# Calculated distance to the site's neighbours and change in volume per atom of point defects in crystals that contain sulfur

We calculated the distance to the site's neighbours and change in volume per atom of 11 point defects in crystals that contain sulfur with MACE-MPA-0, using MACE, and list them in the following table.

```
crystal     crystal structure                                             defect  mean distance to neighbours (Å)  change in volume (%)
ReTeS                   F-43m                         In-doped, cell of 24 atoms                            2.608                   4.7
Cu3AsS4                 I-42m                         Br-doped, cell of 32 atoms                            2.655                   2.3
MnS                      R-3m                         Ga-doped, cell of 28 atoms                            2.611                   1.8
Sc2S3                    Fddd                          Y-doped, cell of 40 atoms                            2.695                   1.4
LiGaS2                  I-42d                         As-doped, cell of 32 atoms                            2.460                   1.0
BaAg2S2                  C2/m  8.33% As, −3% biaxial strain in the (10-10) plane                            2.608                   0.3
CdS               zinc blende                         Zr-doped, cell of 32 atoms                            2.454                   0.1
Cd8Te3SeS4               P3m1                                            12.5% P                            2.528                   0.0
HfSnSe2S2                  C2                         Sb-doped, cell of 30 atoms                            2.496                  −0.2
Cu2ZnSnS4               I-42m                         Nb-doped, cell of 32 atoms                            2.346                  −0.5
Cd2HgS3                  P3m1                         Cu-doped, cell of 24 atoms                            2.336                  −3.1
```

Y-doped Sc2S3 has the largest distance to the site's neighbours (2.695 Å) and Cu-doped Cd2HgS3 the smallest distance to the site's neighbours (2.336 Å). Across the table, a larger distance to the site's neighbours and a larger change in volume per atom generally occur together. Y-doped Sc2S3 runs against this trend: its distance to the site's neighbours is larger than that of In-doped ReTeS (2.695 Å against 2.608 Å), yet its change in volume per atom is smaller (1.4 % against 4.7 %). Grouping the crystals by whether they contain cadmium gives a mean distance to the site's neighbours of 2.439 Å for the 3 that do and 2.560 Å for the others.